Here the work function and surface energy of 19 films that contain zinc are shown. Each value was calculated in SIESTA, with PBE as the method.

```json
[
  {"crystal": "MgZn2CdO4(010)", "crystal structure": "Amm2", "film": "12.0 Å", "work function (eV)": 4.85, "surface energy (J/m²)": 2.42},
  {"crystal": "MgZn2O3(001)", "crystal structure": "Immm", "film": "4.5 Å", "work function (eV)": 5.20, "surface energy (J/m²)": 1.95},
  {"crystal": "ZnAl3FeNi3(110)", "crystal structure": "P4mm", "film": "10.3 Å", "work function (eV)": 4.50, "surface energy (J/m²)": 1.89},
  {"crystal": "Ti2ZnPt(110)", "crystal structure": "P4mm", "film": "9.1 Å", "work function (eV)": 3.76, "surface energy (J/m²)": 1.74},
  {"crystal": "Zn2CoAu(110)", "crystal structure": "P4/mmm", "film": "4.4 Å", "work function (eV)": 4.08, "surface energy (J/m²)": 1.41},
  {"crystal": "ZnPd(101)", "crystal structure": "P4/mmm", "film": "4.4 Å", "work function (eV)": 4.39, "surface energy (J/m²)": 1.35},
  {"crystal": "Zn3Ag(11-20)", "crystal structure": "P-6m2", "film": "7.2 Å", "work function (eV)": 3.87, "surface energy (J/m²)": 1.18},
  {"crystal": "Li2MgZnAg4(10-10)", "crystal structure": "R-3m", "film": "6.6 Å", "work function (eV)": 3.27, "surface energy (J/m²)": 1.02},
  {"crystal": "La2ZnAu(110)", "crystal structure": "P4/mmm", "film": "8.0 Å", "work function (eV)": 2.33, "surface energy (J/m²)": 0.99},
  {"crystal": "ZnAl2(10-10)", "crystal structure": "CdI2 type", "film": "7.3 Å", "work function (eV)": 3.90, "surface energy (J/m²)": 0.96},
  {"crystal": "ZnSnN2(11-20)", "crystal structure": "P-6m2", "film": "3.7 Å", "work function (eV)": 4.38, "surface energy (J/m²)": 0.96},
  {"crystal": "Mg4ZnPd(100)", "crystal structure": "C2/m", "film": "5.1 Å", "work function (eV)": 2.79, "surface energy (J/m²)": 0.87},
  {"crystal": "ZnAu(10-10)", "crystal structure": "NiAs type", "film": "10.5 Å", "work function (eV)": 3.83, "surface energy (J/m²)": 0.77},
  {"crystal": "ZnSiP2(11-20)", "crystal structure": "R3m", "film": "5.7 Å", "work function (eV)": 5.22, "surface energy (J/m²)": 0.69},
  {"crystal": "LaZn2InAs(100)", "crystal structure": "P4/nmm", "film": "4.7 Å", "work function (eV)": 3.95, "surface energy (J/m²)": 0.61},
  {"crystal": "ZnIn2(101)", "crystal structure": "I4/mcm", "film": "4.4 Å", "work function (eV)": 3.78, "surface energy (J/m²)": 0.60},
  {"crystal": "ZnCuSe2(11-20)", "crystal structure": "R3m", "film": "5.9 Å", "work function (eV)": 5.73, "surface energy (J/m²)": 0.46},
  {"crystal": "ZnCuS2(11-20)", "crystal structure": "P3m1", "film": "3.8 Å", "work function (eV)": 5.71, "surface energy (J/m²)": 0.43},
  {"crystal": "ZnPtAs2(11-20)", "crystal structure": "R3m", "film": "8.2 Å", "work function (eV)": 4.80, "surface energy (J/m²)": 0.17}
]
```

If the surface energy and the work function of the crystals are compared, no clear pattern is found. If only the 3 crystals that contain gold are considered, a mean work function of 3.41 eV is obtained, compared with 4.38 eV for the remaining crystals. The smallest work function in this set, 2.33 eV, belongs to La2ZnAu(110), and the largest work function, 5.73 eV, belongs to ZnCuSe2(11-20).